8 crystals that contain sodium. Columns: formation energy, maximum atomic spin moment and volume per atom. Values calculated with PBE+U, run in VASP. Mean atomic mass is not a calculated result. It follows from the formula.

```
crystal     structure  formation energy (eV/atom)  max. spin moment of an atom (μB)  mean atomic mass (u)  volume per atom (Å³)
NaLi2VF6       P2_1/c                      -3.182                              1.90                 20.18                  11.7
Na2Li3CrF8       R-3m                      -3.093                              2.91                 19.34                  12.4
NaCrNiF6       P4_2nm                      -2.823                              2.94                 27.52                  12.4
NaScMn2O4      P4/nmm                      -2.256                              4.50                 30.23                  13.3
Na2MnZnF7        Imma                      -2.833                              3.83                 27.21                  13.4
Na2V3CoO10         Pm                      -2.141                              2.89                 26.11                  13.6
RbNaMnO3         Cmcm                      -1.833                              2.98                 35.23                  14.9
Na2MnTl3F9     Pmc2_1                      -2.495                              2.98                 59.00                  17.4
```

Crystals with a higher mean atomic mass mostly have a larger maximum atomic spin moment as well. Exception: Na2MnTl3F9 has the higher mean atomic mass (59.00 u vs 30.23 u for NaScMn2O4), but its maximum atomic spin moment is smaller (2.98 μB vs 4.50 μB). The largest maximum atomic spin moment belongs to NaScMn2O4 (4.50 μB) and the smallest to NaLi2VF6 (1.90 μB).